Below are 18 crystals of three elements with their formation energy and minimum direct gap. The values come from calculations with PBEsol, run in VASP 6.6.1.

| crystal | formation energy (eV/atom) | minimum direct gap (eV) |
|---|---|---|
| Zn6TeS5 (P3m1) | -0.70 | 0.16 |
| Pb2SeS (Pmn2_1) | -0.54 | 0.16 |
| Mg3Zn2Se5 (Immm) | -0.91 | 0.43 |
| GaAlSb2 (Pmc2_1) | -0.10 | 0.44 |
| RbCu3S2 (C2/m) | -0.50 | 0.49 |
| B2PN (Pmn2_1) | -0.41 | 0.62 |
| Al3In2As5 (C2) | -0.34 | 0.95 |
| Ga3InP4 (Amm2) | -0.33 | 1.03 |
| ZnCd3S4 (P-43m) | -0.66 | 1.20 |
| CsBiTe2 (R-3m) | -0.61 | 1.23 |
| AlGa4P5 (I-4m2) | -0.44 | 1.44 |
| Mg3CdO4 (P-4m2) | -2.25 | 1.70 |
| AlIn3O6 (R32) | -1.99 | 1.79 |
| YbNb2O6 (P4/mmm) | -3.04 | 1.97 |
| ScGa3O6 (P-3m1) | -2.34 | 2.38 |
| KGaS2 (I-42d) | -1.02 | 2.58 |
| HfPbO3 (Amm2) | -2.66 | 2.79 |
| ZrGeO4 (C2/m) | -2.57 | 3.75 |

Crystals with a higher formation energy mostly have a smaller minimum direct gap. Compare Ga3InP4 and Zn6TeS5. Ga3InP4 has a higher formation energy, -0.33 eV/atom against -0.70 eV/atom. Yet its minimum direct gap is larger, 1.03 eV against 0.16 eV.

A further exception is AlGa4P5 compared with Mg3Zn2Se5. The formation energy of AlGa4P5 is higher, -0.44 eV/atom compared with -0.91 eV/atom. Yet its minimum direct gap, 1.44 eV, is larger than the 0.43 eV of Mg3Zn2Se5. Among the crystals, 6 contain oxygen. On average, their minimum direct gap is 2.40 eV. The remaining crystals average 0.89 eV.